For 15 crystals of space group Fm-3m the table gives volume per atom and band gap. The numbers were calculated with vdW-DF-C09, run in SIESTA.

```json
[
  {"crystal": "Mg2HfTiO6", "volume per atom (Å³)": 12.17, "band gap (eV)": 1.249},
  {"crystal": "Mg2ScTaO6", "volume per atom (Å³)": 12.47, "band gap (eV)": 1.176},
  {"crystal": "Ba2TaAlO6", "volume per atom (Å³)": 12.64, "band gap (eV)": 3.574},
  {"crystal": "Sr2TiSnO6", "volume per atom (Å³)": 12.75, "band gap (eV)": 3.098},
  {"crystal": "ScTaGe2O6", "volume per atom (Å³)": 12.76, "band gap (eV)": 1.575},
  {"crystal": "HfTiPb2O6", "volume per atom (Å³)": 13.07, "band gap (eV)": 2.443},
  {"crystal": "ScTaPb2O6", "volume per atom (Å³)": 13.37, "band gap (eV)": 2.541},
  {"crystal": "Ba2TiSnO6", "volume per atom (Å³)": 13.44, "band gap (eV)": 2.661},
  {"crystal": "NaPF6", "volume per atom (Å³)": 14.29, "band gap (eV)": 7.083},
  {"crystal": "InPd7", "volume per atom (Å³)": 15.16, "band gap (eV)": 0.000},
  {"crystal": "Ba2ZrPbO6", "volume per atom (Å³)": 15.35, "band gap (eV)": 1.900},
  {"crystal": "InPt7", "volume per atom (Å³)": 15.63, "band gap (eV)": 0.000},
  {"crystal": "Cs2MnTlF6", "volume per atom (Å³)": 18.38, "band gap (eV)": 0.000},
  {"crystal": "CaSnF6", "volume per atom (Å³)": 18.74, "band gap (eV)": 5.159},
  {"crystal": "Cd7Ag", "volume per atom (Å³)": 19.92, "band gap (eV)": 0.000}
]
```

Knowing the volume per atom here tells you little about the band gap.

Calculations like these do not tell us whether all of these crystals can actually be made. Some of them exist only on paper.